## Computed density of states near the Fermi level and defect formation energy of point defects in crystals that contain aluminium

This memo reports density of states near the Fermi level and defect formation energy for 16 point defects in crystals that contain aluminium. All values come from PBEsol calculations in GPAW.

| crystal | crystal structure | defect | DOS within 0.4 eV of the Fermi level (states/eV per atom) | defect formation energy (eV) |
|---|---|---|---|---|
| Al2Pt | antifluorite | Pt vacancy, cell of 23 atoms | 0.395 | 3.7 |
| YAl2Ge2 | P-3m1 | Y vacancy, cell of 29 atoms | 0.250 | 2.7 |
| TiAlCoRh | P4mm | Al vacancy, cell of 31 atoms | 0.545 | 2.3 |
| NbAl2Ru3 | Cmmm | Ru-on-Nb antisite, cell of 24 atoms | 0.588 | 2.3 |
| Al6CuRu5 | Cmmm | Ru vacancy (site 2 of 3), cell of 23 atoms | 0.420 | 1.3 |
| V2AlC | P6_3/mmc | V-on-Al antisite, cell of 32 atoms | 0.587 | 1.1 |
| TiAl2Mo3C2 | P3m1 | Al-on-Mo antisite (site 2 of 3), cell of 32 atoms | 0.474 | 1.0 |
| Al4CuRu | P4/mmm | C interstitial, cell of 25 atoms | 0.337 | 1.0 |
| Al2Au | I4/mcm | Al vacancy, cell of 23 atoms | 0.362 | 0.8 |
| AlAg | WC type | Al-on-Ag antisite, cell of 36 atoms | 0.305 | 0.7 |
| AlB3Sb2P2 | Cmm2 | P vacancy, cell of 31 atoms | 0.152 | 0.6 |
| Al2Cu | I4/mcm | Al-on-Cu antisite, cell of 24 atoms | 0.312 | 0.4 |
| AlCu | P4/mmm | Cu vacancy, cell of 31 atoms | 0.276 | 0.3 |
| Ti3Al8Mo | Amm2 | Ti-on-Al antisite (next to 8 Al, 2 Mo and 2 Ti), cell of 36 atoms | 0.562 | 0.2 |
| Al6Cu | C2/m | Cu-on-Al antisite (site 3 of 3), cell of 35 atoms | 0.396 | 0.1 |
| Al3CuIrMo3 | P3m1 | Ir-on-Cu antisite, cell of 32 atoms | 0.585 | -2.0 |

The Ru-on-Nb antisite in NbAl2Ru3 has the highest density of states near the Fermi level in the table, at 0.588 states/eV per atom, and the P vacancy in AlB3Sb2P2 the lowest, at 0.152 states/eV per atom. We see no clear trend linking the density of states near the Fermi level to the defect formation energy in these data. The V-on-Al antisite in V2AlC and the Ir-on-Cu antisite in Al3CuIrMo3 share almost the same density of states near the Fermi level (0.587 states/eV per atom, 0.585 states/eV per atom) and still differ clearly in defect formation energy (1.1 eV, -2.0 eV). Each defect is neutral, and its energy counts atoms as exchanged with the pure elements.